Each row of the table is one of 17 crystals of space group Pm, and the columns give the formation energy, volume per atom and lattice parameter b. These values were obtained by calculation with PBE+D3(BJ) in GPAW.

```
crystal         formation energy (eV/atom)  volume per atom (Å³)  b (Å)
HfPtSe3S                           -0.8321                  21.4  3.685
Ta2Pt2Se7S                         -0.5414                  20.6  3.548
Nb2Mo2Te3Se5                       -0.6018                  22.0  3.418
LuVS6                              -0.9817                  18.9  3.369
Sb4SeS3I4                          -0.5363                  29.3  4.070
TiSn3Se5S3                         -0.5947                  23.4  3.704
VW3Se6S2                           -0.6779                  18.9  3.245
VAlSe2S2                           -0.7532                  19.0  3.293
W2Mo2Te7S                          -0.2599                  23.6  3.421
TaPtAs2I2                          -0.2368                  24.9  3.654
TaNbPt2Se7S                        -0.5446                  20.4  3.544
NbAlBr2N2                          -0.9122                  17.2  3.261
Bi4Sb4Te3Se3S6                     -0.2858                  27.1  4.072
In2SbAsTe5Se                       -0.1840                  28.5  4.156
InSb3Te4Se2                        -0.2061                  29.2  4.175
ReTeSe                             -0.1071                  22.1  3.307
VW3Te6Se2                          -0.2470                  23.0  3.407
```

For formation energy, the table runs from -0.9817 eV/atom for LuVS6 up to -0.1071 eV/atom for ReTeSe. A crystal with a larger volume per atom will, more often than not, also have a higher formation energy. Sb4SeS3I4 and ReTeSe run against this tendency. Sb4SeS3I4 has the larger volume per atom of the two (29.3 Å³ and 22.1 Å³), while its formation energy is lower (-0.5363 eV/atom and -0.1071 eV/atom).